# Elastic constant C12, volume per atom and longitudinal speed of sound of crystals that contain indium

Each row is one of 12 crystals that contain indium. The columns give the elastic constant C12, volume per atom and longitudinal speed of sound. These were calculated in MACE with MACE-MPA-0.

```
crystal        structure  C12 (GPa)  volume per atom (Å³)  longitudinal speed of sound (km/s)
Sc3AlInN5            R3m        139                 11.20                               8.354
ScAl2InO6          P-3m1        138                 10.94                               8.159
AlGa3In4N8           P-4        105                 13.54                               5.921
In2CuO4           spinel         90                 13.20                               5.075
InP          zinc blende         57                 26.72                               4.856
AlIn2N3            I-4m2         54                 13.95                               6.068
InAgSb2            P-6m2         47                 27.24                               2.971
SrLiIn3P4          P-43m         46                 26.76                               4.307
Al2Ga3InSb6         P3m1         32                 30.84                               4.003
KSrIn3P4           P-43m         29                 31.21                               3.720
Al2GaIn3Sb6        P-4m2         20                 32.83                               3.798
InTlTe2           I4/mcm         16                 35.03                               2.247
```

Crystals with a larger volume per atom mostly have a lower elastic constant C12. Compare Sc3AlInN5 and ScAl2InO6. Sc3AlInN5 has a larger volume per atom, 11.20 Å³ against 10.94 Å³. Yet its elastic constant C12 is higher, 139 GPa against 138 GPa. Mean elastic constant C12 of the 3 crystals that contain nitrogen: 99 GPa. Mean elastic constant C12 of the others: 53 GPa.